The table below lists the band gap, density and volume per atom of 13 crystals that contain sodium, calculated with PBEsol in VASP. The mean atomic mass is not a result of the calculations but follows directly from the formula.

```
crystal	structure	band gap (eV)	density (g/cm³)	volume per atom (Å³)	mean atomic mass (u)
NaAlTe2	P3m1	0.000	3.693	34.309	76.29
CsK2Na	P4/mmm	0.000	1.395	69.677	58.52
NaLiTe2	P3m1	0.000	4.232	27.969	71.28
Na2Mg5Sn3	I4/mmm	0.000	3.415	25.462	52.36
Na3Ag3P2	Pmmm	0.000	3.841	24.563	56.82
NaLiFe2Sb2	P4mm	0.000	5.360	19.885	64.19
Na3Sc3Ga2N6	P-6	0.000	3.852	13.157	30.52
Na2CoGeO4	Pmn2_1	0.240	3.792	13.221	30.19
Cs4NaLiSb2Cl12	I4/mmm	1.030	3.423	29.847	61.52
NaLiSe	half-Heusler	2.487	2.725	22.117	36.30
CsNaS	P4/nmm	2.527	3.551	29.296	62.65
Na4IBr3O12	R3	4.135	3.578	15.098	32.53
NaLiB2Br8	Amm2	4.481	3.031	31.539	57.57
```

The volume per atom ranges from 13.157 Å³ for Na3Sc3Ga2N6 to 69.677 Å³ for CsK2Na. Taken as a whole, the table shows a tendency for the volume per atom to be larger in crystals whose mean atomic mass is higher. For NaLiTe2 (mean atomic mass 71.28 u, volume per atom 27.969 Å³) and CsK2Na (mean atomic mass 58.52 u, volume per atom 69.677 Å³), the tendency fails: the higher mean atomic mass belongs to NaLiTe2, yet its volume per atom is smaller. Among the 3 crystals that contain caesium, the volume per atom averages 42.940 Å³, while the others average 22.732 Å³.